Using CP2K 2026.2 with PBE+D3(BJ), the density, lattice parameter a and lattice parameter b of 7 crystals of space group Fmm2 were calculated, and they are listed in the following table.

```
crystal	density (g/cm³)	a (Å)	b (Å)
Li3PSe2S2	2.8	8.06	8.126
ZnAl2P2I2	3.8	7.68	8.118
MgZn3Se2S2	4.2	7.91	7.955
Al2GaInSb2As2	4.8	8.51	8.553
Ga3InSb2P2	5.1	8.32	8.388
GaIn3Sb2P2	5.2	8.61	8.705
Ag2AuSn3	9.8	5.58	9.686
```

For these crystals, knowing the lattice parameter b says little about the lattice parameter a. The lattice parameter a ranges from 5.58 Å for Ag2AuSn3 to 8.61 Å for GaIn3Sb2P2.